For this exercise we take 10 crystals that contain platinum and tabulate their Poisson's ratio, mean nearest-neighbour distance and Debye temperature. Every value was calculated with MACE-MPA-0, using MACE.

```
crystal,structure,Poisson's ratio,mean nearest-neighbour distance (Å),elastic Debye temperature (K)
Ti5Ni4Pt4Ge3,Pm,0.378,2.50,260.3
Pd3Pt,Cu3Au type,0.355,2.79,270.6
CrFe3NiPt,Pm,0.365,2.47,302.0
CoPt2Rh,C2/m,0.317,2.70,348.4
FeNi2Pt,P3m1,0.335,2.55,351.5
Al2PtIr,P4/mmm,0.343,2.64,353.6
Fe2CoNi2Pt3,Pmmm,0.304,2.61,379.2
Co2PdPt,Pmmm,0.286,2.66,385.8
MnFe7Ni5Pt,P4mm,0.288,2.53,442.0
Ca2PtRhO6,C2/m,0.304,2.09,453.1
```

- The Debye temperature and the Poisson's ratio broadly move in opposite directions: the crystals with a higher Debye temperature are, for the most part, those with a lower Poisson's ratio.
- Compare Al2PtIr with CoPt2Rh: Al2PtIr has the higher Debye temperature, 353.6 K as against 348.4 K, and yet its Poisson's ratio (0.343) is higher than that of CoPt2Rh (0.317).
- Averaged over the 3 crystals that contain cobalt, the Poisson's ratio comes to 0.302, compared with 0.338 for the rest.
- Of all the crystals listed, Ti5Ni4Pt4Ge3 has the highest Poisson's ratio (0.378) and Co2PdPt the lowest (0.286).